# Crystals of space group P4/mmm that contain tin: elastic constant C13 and shear modulus

This table collects 11 crystals of space group P4/mmm that contain tin together with their elastic constant C13 and shear modulus. The values come from calculations with PBEsol, run in VASP 6.6.1.

| crystal | C13 (GPa) | shear modulus (GPa) |
|---|---|---|
| InCuSn2 | 59.71 | 6.6 |
| AgPd2Sn | 145.30 | 40.2 |
| Sr2HfSnO6 | 81.82 | 99.4 |
| Sr2TiSnO6 | 93.55 | 102.4 |
| AuSn | 90.79 | 6.0 |
| Ni4CuAgSn2 | 159.88 | 38.6 |
| Ba2TiSnO6 | 98.26 | 104.9 |
| Ti2SnBrN3 | 70.44 | 91.1 |
| AlSnS2F | 40.81 | 60.0 |
| TiSnPb2O6 | 112.29 | 90.4 |
| ZnCdSn2O4 | 96.44 | 35.9 |

The elastic constant C13 runs from 40.81 GPa for AlSnS2F up to 159.88 GPa for Ni4CuAgSn2. For this set of crystals, there is no clear link between the elastic constant C13 and the shear modulus. Ba2TiSnO6 and ZnCdSn2O4 have nearly the same elastic constant C13 (98.26 GPa and 96.44 GPa), but clearly different values of the shear modulus: 104.9 GPa and 35.9 GPa.